Table of band gap, minimum optical phonon frequency and formation energy for crystals of four elements

Here we look at 20 crystals of four elements. The table shows their band gap, minimum optical phonon frequency and formation energy. We calculated these values with r2SCAN, using the unnamed code.

```
crystal             band gap (eV)  min. optical phonon at Γ (cm⁻¹)  formation energy (eV/atom)
NaLaZr2O6 (Imm2)            4.290                             18.1                     -3.4558
SrTi2PbO6 (P4mm)            2.235                            -71.6                     -2.9923
ZrHfGe2O8 (I-4)             4.731                            155.6                     -2.8156
ZrTiSn2O6 (Pmm2)            1.811                            -70.7                     -2.5247
Ba2SnPbO6 (Fm-3m)           0.000                           -164.7                     -2.1845
Cs2InAgCl6 (Fm-3m)          1.604                             44.8                     -1.6883
Li2HIO (Pnma)               4.986                             30.1                     -1.6140
KNa2LiO2 (I4mm)             2.320                             59.5                     -1.3879
Cs2CuAuO2 (C2/m)            1.346                             29.7                     -1.0045
Rb2CuAuO2 (C2/m)            1.302                             36.4                     -0.9816
Zn3CdSeS3 (P3m1)            1.883                             40.2                     -0.8919
ZrTiCo2As2 (P-4m2)          1.247                            141.5                     -0.8738
Al4GaAs4P (R3m)             1.629                             53.0                     -0.6148
TiAlWC (P6_3mc)             0.000                             71.6                     -0.5346
AlNiBN (P4/nmm)             0.000                           -319.4                     -0.3761
TaCuAg2Te4 (P-42m)          1.355                             39.4                     -0.2967
Hg5TeSeS3 (R3m)             0.000                             13.6                     -0.2004
GaIn2AsN2 (Imm2)            0.000                             92.7                     -0.1829
TaAlWMo (F-43m)             0.000                            103.8                      0.0466
AlB2Sb2As (P3m1)            0.905                             74.2                      0.0727
```

Now compare the formation energy with the band gap. Crystals with a higher formation energy mostly have a smaller band gap. This is a tendency, not a strict rule. Take Al4GaAs4P and Ba2SnPbO6 as a counterexample. Their formation energy values are -0.6148 eV/atom and -2.1845 eV/atom. Their band gap values are 1.629 eV and 0.000 eV. So Al4GaAs4P has the higher formation energy, but its band gap is larger. Take the 4 crystals that contain zirconium. Their band gap averages 3.020 eV. The other crystals average 1.223 eV. Look at the signs of the phonon frequencies in this table. A negative value here stands for an imaginary frequency. An imaginary frequency means that the structure is not stable in this form.